For 8 point defects in crystals that contain oxygen, the maximum atomic spin moment and maximum gap near the Fermi level were calculated with TM using VASP, and the results are collected in the table below. The geometries come from an earlier relaxation with HSE06.

<table>
<tr><th>crystal</th><th>crystal structure</th><th>defect</th><th>max. spin moment of an atom (μB)</th><th>max. gap near the Fermi level (eV)</th></tr>
<tr><td>Y2Si2O7</td><td>C2/m</td><td>B-doped, cell of 33 atoms</td><td>0.58</td><td>3.60</td></tr>
<tr><td>NbAlO4</td><td>C2/m</td><td>Sn-doped, cell of 36 atoms</td><td>0.61</td><td>3.47</td></tr>
<tr><td>SiO2</td><td>P4_12_12</td><td>H-doped, cell of 48 atoms</td><td>0.28</td><td>2.90</td></tr>
<tr><td>LiNbO3</td><td>R3c</td><td>In-doped, cell of 40 atoms</td><td>0.45</td><td>2.89</td></tr>
<tr><td>PbTiO3</td><td>P2_1/m</td><td>Bi-doped, cell of 30 atoms</td><td>0.34</td><td>2.04</td></tr>
<tr><td>Y2O3</td><td>C2/m</td><td>Sn-doped, cell of 30 atoms</td><td>0.33</td><td>1.79</td></tr>
<tr><td>BaLa2PdO5</td><td>P4/mbm</td><td>P-doped, cell of 36 atoms</td><td>0.25</td><td>1.42</td></tr>
<tr><td>ZrSiO4</td><td>I4_1/amd</td><td>V-doped, cell of 48 atoms</td><td>0.99</td><td>1.28</td></tr>
</table>

For this set of crystals, the maximum gap near the Fermi level neither rises nor falls consistently with the maximum atomic spin moment. Of the crystals in the table, B-doped Y2Si2O7 has the largest maximum gap near the Fermi level (3.60 eV) and V-doped ZrSiO4 the smallest maximum gap near the Fermi level (1.28 eV).